For 12 crystals of space group P-31c that contain oxygen we tabulate the lattice parameter a and band gap on the k-point mesh. These are computed results, obtained with PBE+U using VASP 6.6.1. A gap below 0.1 eV counts as zero.

```
crystal	a (Å)	gap on the k-point mesh (eV)
VTl5HgO6	6.158	0.00
Na5MnSbO6	5.878	0.24
MgVAg5O6	5.611	0.13
LuVTeO6	5.285	1.03
PrCrTeO6	5.233	2.70
K2V2B2O7	5.206	2.58
HoCrTeO6	5.181	2.65
TmCrTeO6	5.170	2.62
TbVSeO6	5.137	1.33
LaCrSeO6	5.092	2.10
YCoWO6	5.043	2.47
NdCrSO6	4.948	2.94
```

For the band gap on the k-point mesh, the extremes are NdCrSO6 (2.94 eV) and VTl5HgO6 (0.00 eV), the former being the largest and the latter the smallest. The band gap on the k-point mesh and the lattice parameter a tend to move in opposite directions: a larger band gap on the k-point mesh mostly goes with a smaller lattice parameter a. Compare PrCrTeO6 with LaCrSeO6. The band gap on the k-point mesh is 2.70 eV for PrCrTeO6 and 2.10 eV for LaCrSeO6, so PrCrTeO6 has the larger band gap on the k-point mesh, but its lattice parameter a is larger: 5.233 Å against 5.092 Å. Averaged over the 5 crystals that contain chromium, the band gap on the k-point mesh is 2.60 eV. For the remaining crystals it is 1.11 eV.